Calculated minimum direct gap and effective electron mass of crystals that contain lead

The table gives calculated values for 6 crystals that contain lead. It shows the minimum direct gap and effective electron mass. We used LDA in Quantum ESPRESSO for all of them. The crystal structures were relaxed with r2SCAN before these calculations.

```
crystal     structure  minimum direct gap (eV)  electron mass (mₑ)
CsPbI2Br       P4/mmm                     1.32               0.166
Ba2TiPbO6      P4/mmm                     1.19               0.295
LiPbBO4           I-4                     1.73               0.592
BaZr2PbO6        Pmm2                     3.47               0.683
Ti4Pb2O9F2       C2/m                     2.57               1.644
Pb5Te2SeS2       I4mm                     0.59               1.718
```

In the table, the effective electron mass ranges from 0.166 mₑ for CsPbI2Br to 1.718 mₑ for Pb5Te2SeS2. So Pb5Te2SeS2 has the largest effective electron mass and CsPbI2Br the smallest effective electron mass. The effective electron mass does not tell us much about the minimum direct gap in this table. There is no clear pattern.